What this table holds is the minimum direct gap, ionisation energy, surface energy and electron affinity of 9 films that contain magnesium. None of it is measured: every value comes from PBE calculations run in CP2K.

```
crystal	crystal structure	film	minimum direct gap (eV)	ionisation energy (eV)	surface energy (J/m²)	electron affinity (eV)
MgGeO3(10-11)	R-3	8.2 Å	1.97	5.954	1.56	3.989
Mg3Zn2O5(001)	Immm	15.1 Å	1.30	5.727	1.46	4.483
MgZnO2(100)	Pmn2_1	5.0 Å	2.21	5.741	1.18	3.577
MgScGaO4(11-20)	R3m	8.3 Å	3.06	5.836	1.16	2.808
Sr2MgWO6(100)	I4/m	5.6 Å	2.74	4.889	1.04	2.194
MgF2(001)	rutile	10.8 Å	6.09	7.828	0.96	1.735
MgS(10-10)	P6_3mc	3.5 Å	1.08	4.585	0.77	3.501
MgSn2O3(010)	P2_1/m	4.0 Å	2.06	4.850	0.58	2.826
MgSnAs2(11-20)	R3m	8.6 Å	0.59	5.189	0.46	4.601
```

Looking across the table, a larger electron affinity tends to come with a smaller minimum direct gap. Compare MgGeO3(10-11) with MgS(10-10). The electron affinity is larger for MgGeO3(10-11) (3.989 eV against 3.501 eV), but the minimum direct gap of MgGeO3(10-11) is larger (1.97 eV against 1.08 eV). If you run down the column, MgSnAs2(11-20) has the largest electron affinity at 4.601 eV, and MgF2(001) has the smallest at 1.735 eV.